For 9 crystals that contain carbon, densities of states near the Fermi level were computed at the r2SCAN+rVV10 level with VASP 6.6.1, as listed below. Structures were relaxed beforehand with r2SCAN. The mean atomic mass is derived from the composition alone, not from the calculations.

```
crystal,mean atomic mass (u),DOS within 0.2 eV of the Fermi level (states/eV per atom)
Si3C (C2),24.07,0.24
Si2GeSnC2 (Cm),45.26,0.05
Si2GeSnC2 (I-4m2),45.26,0.09
Zr3VC4 (Pm-3m),46.58,0.32
Si3Ge2PbC2 (Cmm2),57.59,0.25
GeSn4C3 (Amm2),72.94,0.07
WCS (C2/m),75.97,0.39
ZrTa2C3 (P-3m1),81.53,0.27
HfW2CN2 (P3m1),97.70,0.42
```

A higher density of states near the Fermi level tends to go with a higher mean atomic mass in this set. Compare Si3C with GeSn4C3: density of states near the Fermi level 0.24 states/eV per atom and 0.07 states/eV per atom, mean atomic mass 24.07 u and 72.94 u. Here the higher density of states near the Fermi level comes with the lower mean atomic mass. The density of states near the Fermi level is highest for HfW2CN2 at 0.42 states/eV per atom and lowest for Si2GeSnC2 (Cm) at 0.05 states/eV per atom. These results say nothing about whether each crystal can be made. Some exist only on paper so far.